Below are the bulk modulus, elastic constant C13 and Young's modulus of 10 crystals that contain rhodium. They come from SevenNet-0 calculations in SevenNet 0.13.0.

| crystal | bulk modulus (GPa) | C13 (GPa) | Young's modulus (GPa) |
|---|---|---|---|
| Co2Rh (P-3m1) | 253.7 | 164 | 189.17 |
| NiCuRh (I4mm) | 221.6 | 200 | 185.75 |
| TaCo3Rh3W (P-4m2) | 216.8 | 187 | 151.37 |
| TaCo2Rh (P4/mmm) | 222.9 | 186 | 149.72 |
| PtRhRu2 (P3m1) | 261.6 | 204 | 144.53 |
| RhW (WC type) | 300.8 | 222 | 142.86 |
| CuRh2Mo2 (I4mm) | 214.1 | 182 | 129.62 |
| Co3Rh3WMo (P-4m2) | 223.8 | 202 | 124.76 |
| Al4NiRhIr2 (P4mm) | 185.2 | 161 | 97.43 |
| LiLuRhSb (F-43m) | 114.0 | 110 | 59.02 |

A trend links the two properties. When the elastic constant C13 is higher, the bulk modulus is usually higher as well. An exception is NiCuRh. Its elastic constant C13 of 200 GPa is higher than the 164 GPa of Co2Rh. Its bulk modulus of 221.6 GPa is lower than the 253.7 GPa of Co2Rh. RhW has the highest elastic constant C13, 222 GPa. LiLuRhSb has the lowest elastic constant C13, 110 GPa. These calculations do not show whether all of these crystals can be made. Some exist only on paper.